This table holds calculated values of elastic constant C44 and density for 11 crystals of space group P4/mmm. The calculations used SevenNet-l3i5 and were run in SevenNet 0.13.0. Unlike the other columns, the mean atomic mass comes from the formula and not from the calculations.

```
crystal,mean atomic mass (u),C44 (GPa),density (g/cm³)
Al5Co2Cu3,44.34,47.8,5.75
La2TiFeO6,47.75,49.4,6.34
Mn6GaAuC2,62.03,4.6,8.61
Fe6CoPt,73.64,96.2,10.09
NiPtRu2,113.98,95.8,13.81
CdPbSeS,107.66,18.7,6.97
Ti4Co5Pt,68.12,45.0,8.56
Sr2NbGaO6,43.39,79.3,5.55
Ba2TiNbO6,51.14,82.8,6.16
TiAl5CoW,53.19,56.3,6.03
NbAlPb2O6,63.03,91.4,8.24
```

Fe6CoPt reaches the highest elastic constant C44 in the table (96.2 GPa), while Mn6GaAuC2 has the lowest (4.6 GPa). Across the table, the elastic constant C44 and the density vary without a clear connection. A similar elastic constant C44 does not guarantee a similar density. Fe6CoPt and NiPtRu2 have elastic constants C44 of 96.2 GPa and 95.8 GPa but densities of 10.09 g/cm³ and 13.81 g/cm³. The mean elastic constant C44 is 84.5 GPa for the 3 crystals that contain niobium and 51.7 GPa for the remaining ones.